### Crystals that contain gold: volume per atom and maximum atomic spin moment

For 17 crystals that contain gold, the volume per atom and maximum atomic spin moment were calculated with r2SCAN using VASP 6.6.1, and the results are collected in the following table.

| crystal | structure | volume per atom (Å³) | max. spin moment of an atom (μB) |
|---|---|---|---|
| FeAu3 | Cu3Au type | 16.588 | 3.3 |
| Co3Au | Cu3Au type | 12.672 | 2.0 |
| SmGa3Au | I-4m2 | 19.947 | 5.4 |
| SrMnAuAs2 | I-4m2 | 22.055 | 4.1 |
| MnAu | CsCl type | 16.536 | 4.2 |
| Co5AuSn6 | P-3m1 | 17.987 | 1.2 |
| CoAu2Sn | Heusler | 17.618 | 2.1 |
| Th2CoAu3 | P-6m2 | 22.178 | 1.8 |
| MnAu2Sn | Heusler | 18.674 | 4.2 |
| InNi3Au3Sn | Pmm2 | 17.142 | 0.6 |
| MnAu3 | Cu3Au type | 17.182 | 4.4 |
| CoAu3Sn4 | P2/m | 21.195 | 0.8 |
| AuIr | CsCl type | 15.965 | 0.9 |
| MnAu2 | I4/mmm | 16.759 | 4.1 |
| MnAuSi | half-Heusler | 17.887 | 4.1 |
| FeAu7 | Fm-3m | 17.122 | 3.3 |
| MnAuSb | half-Heusler | 22.076 | 4.4 |

Of all the entries, InNi3Au3Sn shows the smallest maximum atomic spin moment and SmGa3Au the largest, with values of 0.6 μB and 5.4 μB respectively. No clear connection between the volume per atom and the maximum atomic spin moment can be seen among these crystals. The crystals InNi3Au3Sn and MnAu3 have nearly the same volume per atom (17.142 Å³ and 17.182 Å³), but clearly different values of maximum atomic spin moment (0.6 μB and 4.4 μB). Grouping the table shows a difference in maximum atomic spin moment: a mean of 4.2 μB for the 7 crystals that contain manganese, and 2.1 μB for the rest.